Crystals of space group P422, computed density, formation energy and minimum direct gap

The table holds calculated density, formation energy and minimum direct gap of 8 crystals of space group P422. Method: PBE. Program: VASP 6.6.1. The column for mean atomic mass is not a result of the calculations. It is taken from the formula.

```
crystal     mean atomic mass (u)  density (g/cm³)  formation energy (eV/atom)  minimum direct gap (eV)
CaAl4PbTe8                    98              5.0                     -0.6071                    1.527
SrAl4PbTe8                   102              5.0                     -0.6418                    1.650
BaAl4PbTe8                   105              5.0                     -0.6649                    1.696
CaAl4PbSe8                    70              4.4                     -1.0012                    2.650
CaAl4PbS8                     44              3.2                     -1.1740                    3.328
HfTi2GeO8                     40              6.5                     -2.5684                    0.487
ZrHfSi2O8                     38              6.4                     -3.0286                    3.442
ZrHfTi2O8                     41              6.4                     -3.2400                    2.950
```

Crystals with a higher mean atomic mass mostly have a higher formation energy as well. BaAl4PbTe8 does not follow this. Its mean atomic mass is higher than that of CaAl4PbTe8, 105 u against 98 u. Yet its formation energy is lower: -0.6649 eV/atom against -0.6071 eV/atom. The calculations say nothing about whether each crystal can be made. Some of them exist only on paper.